Listed below are 14 point defects in crystals that contain phosphorus together with their maximum gap near the Fermi level, maximum shift of a host atom and defect formation energy, as calculated with PBE using the unnamed code.

```
crystal     crystal structure                                                                 defect  max. gap near the Fermi level (eV)  max. shift of a host atom (Å)  defect formation energy (eV)
GaAlP2                    R3m                                           Al vacancy, cell of 27 atoms                                0.53                           0.57                         2.947
In4AsP3                 P-43m                                            P vacancy, cell of 31 atoms                                0.21                           0.38                         2.450
BP                zinc blende                                       B interstitial, cell of 55 atoms                                0.85                           0.74                         5.720
Ba3P4                    Fdd2                                      Ba interstitial, cell of 29 atoms                                0.36                           1.97                         3.843
Zn3P2                P4_2/nmc                                      Li interstitial, cell of 41 atoms                                0.30                           0.19                        −0.409
Al2In2As3P               Fmm2                                     P-on-Al antisite, cell of 40 atoms                                0.52                           0.14                         2.558
AlP               zinc blende                                            P vacancy, cell of 53 atoms                                1.13                           0.14                         3.014
NbPO5                  P4/nmm                                           Nb vacancy, cell of 27 atoms                                2.26                           0.55                        17.904
GaInAsP                  C222  In vacancy, −2.4% biaxial strain in the (110) plane, cell of 31 atoms                                0.29                           0.40                         3.016
Ca2Be4As3P                 Cm                                            P vacancy, cell of 49 atoms                                0.96                           0.28                         3.836
AlIn3P4                 P-43m                                     P-on-In antisite, cell of 32 atoms                                0.51                           0.11                         2.239
AgBiP2Se6                   –               Bi-on-Se antisite (3-fold site), sheet, cell of 30 atoms                                0.83                           0.38                         1.107
Ga3AsP2                  P3m1                       As-on-P antisite (site 2 of 2), cell of 24 atoms                                0.93                           0.07                         0.181
Ga6AsP5                    Cm                             Ga vacancy (site 6 of 6), cell of 35 atoms                                0.20                           0.52                         2.790
```

Of all entries, the Ba interstitial in Ba3P4 shows the largest maximum shift of a host atom and the As-on-P antisite in Ga3AsP2 the smallest, with values of 1.97 Å and 0.07 Å. In general, a larger maximum shift of a host atom goes with a higher defect formation energy, although the trend is not strict. One counterexample is the P vacancy in In4AsP3, whose maximum shift of a host atom of 0.38 Å is larger than that of the P vacancy in AlP (0.14 Å). Its defect formation energy of 2.450 eV is nevertheless lower than the 3.014 eV found for the P vacancy in AlP.